# Table of defect formation energy and maximum shift of a host atom for hydrogen interstitials

The table below lists the defect formation energy and maximum shift of a host atom of 15 hydrogen interstitials. All values were calculated with PET-OMat-S in UPET.

| crystal | crystal structure | defect | defect formation energy (eV) | max. shift of a host atom (Å) |
|---|---|---|---|---|
| PaN | rock salt | H interstitial, cell of 33 atoms | 0.5 | 0.09 |
| LaH2 | fluorite | H interstitial, cell of 49 atoms | -0.5 | 0.05 |
| La2NiSi3 | P-6m2 | H interstitial, cell of 25 atoms | -0.4 | 0.09 |
| Mg | fcc | H interstitial, cell of 37 atoms | 0.1 | 0.04 |
| Co2NiSi6 | P-3m1 | H interstitial, cell of 37 atoms | 1.0 | 0.14 |
| TiNbAl6 | C2/m | H interstitial, cell of 25 atoms | 0.3 | 0.08 |
| PbSe | rock salt | H interstitial, cell of 33 atoms | 1.1 | 0.29 |
| Pd3PtGe4 | Pm | H interstitial, cell of 33 atoms | 0.9 | 0.20 |
| GaCu3 | P6_3/mmc | H interstitial, cell of 25 atoms | 0.8 | 0.16 |
| GaN | zinc blende | H interstitial, cell of 33 atoms | 1.5 | 0.16 |
| Ge | P6_3/mmc | H interstitial, cell of 37 atoms | 1.0 | 0.44 |
| Ti | P6/mmm | H interstitial, cell of 37 atoms | -0.5 | 0.08 |
| Al2GaN3 | Cm | H interstitial, cell of 25 atoms | 2.5 | 0.57 |
| HfN | rock salt | H interstitial, cell of 33 atoms | 1.4 | 0.14 |
| Ga2O3 | C2/m | H interstitial, cell of 31 atoms | 0.7 | 0.19 |

A mean defect formation energy of 1.5 eV is found for the 4 crystals that contain nitrogen, against 0.4 eV for all other crystals in the table. As a rule, crystals with a higher defect formation energy also have a larger maximum shift of a host atom, though the tendency is not strict. Compare the H interstitial in HfN with the H interstitial in Pd3PtGe4: the defect formation energy of the H interstitial in HfN is higher (1.4 eV against 0.9 eV), while its maximum shift of a host atom is smaller (0.14 Å against 0.20 Å). This runs against the tendency. These energies describe neutral defects, where atoms are exchanged with the pure elements.